Calculations with RPBE+D3 in GPAW give the band gaps of the 6 crystals that contain silver collected in the table. The crystal structures had been relaxed beforehand with another method, PBEsol. Unlike the other columns, the mean atomic mass was not calculated but taken from the formula.

| crystal | mean atomic mass (u) | band gap (eV) |
|---|---|---|
| InAg7S4 (C2/m) | 83.2 | 0.65 |
| InAg7O4 (C2/m) | 77.8 | 0.00 |
| InAg7Se4 (C2/m) | 98.8 | 0.00 |
| AgCl (wurtzite) | 71.7 | 1.41 |
| Ag2IBr (R3m) | 105.6 | 1.25 |
| LiAg2H6 (P321) | 25.4 | 0.00 |

Ordering the crystals by band gap does not bring any evident order to their mean atomic mass. Averaged over the 3 crystals that contain indium, the band gap is 0.22 eV. Over the remaining crystals it is 0.89 eV. The series InAg7O4 0.00 eV, InAg7S4 0.65 eV, InAg7Se4 0.00 eV differs in a single element, taken from further down the same group each time, yet the band gap does not follow a steady trend along it.